# Formation energy and mean nearest-neighbour distance in crystals that contain aluminium

With PBEsol in Quantum ESPRESSO 7.5, we calculate the formation energy and mean nearest-neighbour distance of 13 crystals that contain aluminium and list them below. The formula fixes the mean atomic mass, so no calculation enters it.

```json
[
  {"crystal": "Sc2Al2GaAs5", "structure": "Imm2", "formation energy (eV/atom)": -0.53, "mean nearest-neighbour distance (Å)": 2.49, "mean atomic mass (u)": 58.82},
  {"crystal": "ZnAlInSe4", "structure": "I-4", "formation energy (eV/atom)": -0.68, "mean nearest-neighbour distance (Å)": 2.44, "mean atomic mass (u)": 74.72},
  {"crystal": "AlPt2Ir2As", "structure": "P4mm", "formation energy (eV/atom)": -0.19, "mean nearest-neighbour distance (Å)": 2.42, "mean atomic mass (u)": 146.08},
  {"crystal": "AlGaInP3", "structure": "Cm", "formation energy (eV/atom)": -0.39, "mean nearest-neighbour distance (Å)": 2.38, "mean atomic mass (u)": 50.74},
  {"crystal": "Al2GaAsP2", "structure": "P3m1", "formation energy (eV/atom)": -0.47, "mean nearest-neighbour distance (Å)": 2.38, "mean atomic mass (u)": 43.43},
  {"crystal": "Al2SeS2", "structure": "Imm2", "formation energy (eV/atom)": -0.96, "mean nearest-neighbour distance (Å)": 2.31, "mean atomic mass (u)": 39.41},
  {"crystal": "Al4As2PN", "structure": "R3m", "formation energy (eV/atom)": -0.44, "mean nearest-neighbour distance (Å)": 2.22, "mean atomic mass (u)": 37.84},
  {"crystal": "Sc5AlN6", "structure": "C2/m", "formation energy (eV/atom)": -1.93, "mean nearest-neighbour distance (Å)": 2.18, "mean atomic mass (u)": 27.98},
  {"crystal": "Zr2AlB6", "structure": "R-3m", "formation energy (eV/atom)": -0.69, "mean nearest-neighbour distance (Å)": 2.00, "mean atomic mass (u)": 30.48},
  {"crystal": "AlCu2BC2", "structure": "P-6m2", "formation energy (eV/atom)": 0.82, "mean nearest-neighbour distance (Å)": 2.00, "mean atomic mass (u)": 31.48},
  {"crystal": "YAl2InO6", "structure": "R32", "formation energy (eV/atom)": -2.85, "mean nearest-neighbour distance (Å)": 1.94, "mean atomic mass (u)": 35.37},
  {"crystal": "Al3GaCu4O8", "structure": "P-3m1", "formation energy (eV/atom)": -1.93, "mean nearest-neighbour distance (Å)": 1.87, "mean atomic mass (u)": 33.30},
  {"crystal": "AlCuO2", "structure": "R3m", "formation energy (eV/atom)": -1.67, "mean nearest-neighbour distance (Å)": 1.82, "mean atomic mass (u)": 30.63}
]
```

Of all entries, Sc2Al2GaAs5 shows the largest mean nearest-neighbour distance (2.49 Å), while AlCuO2 shows the smallest mean nearest-neighbour distance (1.82 Å). Crystals with a larger mean nearest-neighbour distance mostly have a higher mean atomic mass as well. Sc5AlN6 and Al3GaCu4O8 break the tendency. The mean nearest-neighbour distance is larger for Sc5AlN6 (2.18 Å, against 1.87 Å), while the mean atomic mass is lower for Sc5AlN6 (27.98 u, against 33.30 u). For ZnAlInSe4 and AlPt2Ir2As, the mean nearest-neighbour distance is almost equal at 2.44 Å and 2.42 Å, whereas the mean atomic mass comes to 74.72 u and 146.08 u.

Keep in mind that calculations like these do not reveal whether the crystals can all be made. Some of them exist only on paper.